**Calculated mean nearest-neighbour distance and formation energy for crystals that contain gold**

The table below lists the mean nearest-neighbour distance and formation energy of 7 crystals that contain gold, calculated with LDA in GPAW. The mean atomic mass needs no calculation, since it follows from the formula alone.

<table>
<tr><th>crystal</th><th>structure</th><th>mean nearest-neighbour distance (Å)</th><th>formation energy (eV/atom)</th><th>mean atomic mass (u)</th></tr>
<tr><td>AlAuS2</td><td>P-3m1</td><td>2.49</td><td>−0.5100</td><td>72.0</td></tr>
<tr><td>NaLiAu2Se2</td><td>P4mm</td><td>2.79</td><td>−0.4596</td><td>97.0</td></tr>
<tr><td>Co3Au3Sn2</td><td>R3m</td><td>2.55</td><td>0.1355</td><td>125.6</td></tr>
<tr><td>In2Au</td><td>antifluorite</td><td>2.79</td><td>−0.2992</td><td>142.2</td></tr>
<tr><td>InCuAu2</td><td>P3m1</td><td>2.68</td><td>0.0405</td><td>143.1</td></tr>
<tr><td>Au2SnBi</td><td>P-6m2</td><td>2.81</td><td>−0.1399</td><td>180.4</td></tr>
<tr><td>Au5Pd</td><td>R32</td><td>2.82</td><td>−0.0310</td><td>181.9</td></tr>
</table>

The mean nearest-neighbour distance ranges from 2.49 Å for AlAuS2 to 2.82 Å for Au5Pd. As the mean atomic mass becomes higher, the mean nearest-neighbour distance mostly becomes larger too, with some exceptions. Compare InCuAu2 with NaLiAu2Se2: InCuAu2 has the higher mean atomic mass (143.1 u against 97.0 u) but the smaller mean nearest-neighbour distance (2.68 Å against 2.79 Å).